Using PET-OMat-S in UPET 0.3.1, I worked out the elastic constant C12, elastic constant C44, elastic constant C11 and mean nearest-neighbour distance for 11 crystals that contain ruthenium, and these calculated values make up the table below.

| crystal | structure | C12 (GPa) | C44 (GPa) | C11 (GPa) | mean nearest-neighbour distance (Å) |
|---|---|---|---|---|---|
| Al6Cu2Ru | P-3m1 | 78.65 | 36 | 146 | 2.505 |
| Co2IrRuSi8 | R3m | 106.49 | 57 | 208 | 2.361 |
| CoNiRu2Si8 | R3m | 129.11 | 48 | 196 | 2.372 |
| Co6Cu5Ru3 | P3m1 | 133.62 | 65 | 311 | 2.516 |
| FeCo3Ni3Ru | P-4m2 | 139.69 | 130 | 236 | 2.507 |
| CoRuO3 | R3c | 140.06 | 59 | 261 | 1.993 |
| HfPdRuSi2 | I-4m2 | 154.97 | 74 | 269 | 2.482 |
| AlCu2Ru | Heusler | 173.66 | 106 | 159 | 2.564 |
| MnRu3 | R-3m | 193.16 | 2 | 312 | 2.621 |
| Co2PdRu | P4/mmm | 211.99 | 105 | 160 | 2.545 |
| CoRu7 | Im-3m | 324.30 | 138 | 38 | 2.626 |

There is a general tendency for the elastic constant C12 to be higher where the mean nearest-neighbour distance is larger. Al6Cu2Ru goes against this. Its mean nearest-neighbour distance is larger than that of CoRuO3 (2.505 Å against 1.993 Å), yet its elastic constant C12 is lower (78.65 GPa against 140.06 GPa). MnRu3 and CoRu7 have almost the same mean nearest-neighbour distance (2.621 Å and 2.626 Å), but their elastic constant C12 differs clearly, at 193.16 GPa and 324.30 GPa.